Calculated band gaps of crystals that contain aluminium

The table lists the band gaps of 10 crystals that contain aluminium, calculated with HSE06@PBE in GPAW 26.7.0. The crystal structures were relaxed beforehand with LDA. Mean atomic mass is taken from the formula, not from the calculations. Caveat: makeability is not tested here, and some of these crystals exist only on paper.

```
crystal,mean atomic mass (u),band gap (eV)
GaAlSb2 (Cm),85.06,0.9
Al2Ga3As3P2 (Cm),54.98,2.0
AlInP2 (Pmc2_1),50.94,2.2
Al4Cd2Se3S5 (Cm),52.14,2.7
AlGaInN3 (P2_1),42.26,3.0
InAlN2 (R-3m),42.45,3.3
Al2GaInO6 (P-3m1),33.45,4.6
AlGaO3 (C2/m),28.94,5.3
TaAlSiGeO8 (I-4m2),36.39,5.8
LaAlO3 (R-3c),42.78,5.8
```

Where the mean atomic mass is higher, the band gap is usually smaller. Compare LaAlO3 and Al2GaInO6: mean atomic mass 42.78 u against 33.45 u, band gap 5.8 eV against 4.6 eV. Despite the higher mean atomic mass, LaAlO3 has the larger band gap.